For 6 crystals that contain cobalt we calculated the maximum atomic spin moments with SCAN, using VASP, and the results are collected in the following table. The geometries were not relaxed in this step, but earlier with PBEsol. We list the mean atomic mass for reference. It is worked out from the formula, not from the calculations.

| crystal | max. spin moment of an atom (μB) | mean atomic mass (u) |
|---|---|---|
| FeCo (CsCl type) | 2.960 | 57 |
| Co2RhRu (P3m1) | 1.936 | 80 |
| MnCoSb (I-4m2) | 3.737 | 79 |
| MgCo4NiO8 (F-43m) | 1.569 | 32 |
| Co2PdB (Pnma) | 1.536 | 59 |
| CoNi2O4 (spinel) | 2.268 | 34 |

MnCoSb has the largest maximum atomic spin moment here, 3.737 μB, while Co2PdB has the smallest maximum atomic spin moment, 1.536 μB. In this table the maximum atomic spin moment and the mean atomic mass are not related in any clear way.